Here we look at 8 crystals of space group Cmm2. For each one, MACE-MPA-0 calculations in MACE 0.3.16 gave the Young's modulus, Debye temperature, Poisson's ratio and bulk modulus shown in the table.

| crystal | Young's modulus (GPa) | elastic Debye temperature (K) | Poisson's ratio | bulk modulus (GPa) |
|---|---|---|---|---|
| Si5GeSn2 | 79.23 | 322 | 0.31 | 69.3 |
| SrCaZn5Ni5 | 103.54 | 329 | 0.28 | 80.2 |
| Zr2GeSnO8 | 227.10 | 567 | 0.29 | 182.4 |
| HfGeSn2O8 | 247.69 | 533 | 0.28 | 186.6 |
| LuHf2NbO8 | 231.51 | 471 | 0.30 | 188.9 |
| Ti2GeSnO8 | 255.02 | 651 | 0.28 | 189.7 |
| Hf2GeSnO8 | 249.13 | 511 | 0.28 | 190.8 |
| Ta2NbW3 | 231.62 | 298 | 0.35 | 265.5 |

There is a clear tendency in the table. Crystals whose bulk modulus is higher usually have a Young's modulus that is higher. Ti2GeSnO8 and Ta2NbW3 break the rule: Ta2NbW3 has a higher bulk modulus (265.5 GPa against 189.7 GPa) and still a lower Young's modulus (231.62 GPa against 255.02 GPa). Not every group series is steady: Ti2GeSnO8 255.02 GPa, Zr2GeSnO8 227.10 GPa, Hf2GeSnO8 249.13 GPa. Here the Young's modulus neither rises nor falls all the way.